## The density of states near the Fermi level, distance to the site's neighbours and change in volume per atom of point defects in crystals that contain ruthenium

The density of states near the Fermi level, distance to the site's neighbours and change in volume per atom of 6 point defects in crystals that contain ruthenium are shown below. They were computed with CP2K at the optB88-vdW level.

| crystal | crystal structure | defect | DOS within 0.4 eV of the Fermi level (states/eV per atom) | mean distance to neighbours (Å) | change in volume (%) |
|---|---|---|---|---|---|
| TiRu5W4 | P4/mmm | 25% Ta | 0.915 | 2.832 | 1.21 |
| AlRu | CsCl type | Au-doped, cell of 32 atoms | 0.822 | 2.647 | 1.27 |
| Sr2RuO4 | I4/mmm | Bi-doped, cell of 35 atoms | 0.456 | 2.226 | 5.28 |
| RuO2 | rutile | 25% N | 0.847 | 1.940 | 0.36 |
| TiAlRu2 | P4/mmm | 25% Ag | 0.391 | 2.721 | 4.10 |
| RhRu5 | Pmm2 | 10% Pt | 1.034 | 2.736 | 1.18 |

Crystals with a larger change in volume per atom mostly have a lower density of states near the Fermi level. Compare TiRu5W4 with 25% Ta and RuO2 with 25% N. The change in volume per atom is 1.21 % for TiRu5W4 with 25% Ta and 0.36 % for RuO2 with 25% N. The density of states near the Fermi level is 0.915 states/eV per atom for TiRu5W4 with 25% Ta and 0.847 states/eV per atom for RuO2 with 25% N. So TiRu5W4 with 25% Ta has the larger change in volume per atom but the higher density of states near the Fermi level. The change in volume per atom of Bi-doped Sr2RuO4 is 5.28 %. This is the largest value in the table. The change in volume per atom of RuO2 with 25% N is the smallest, at 0.36 %.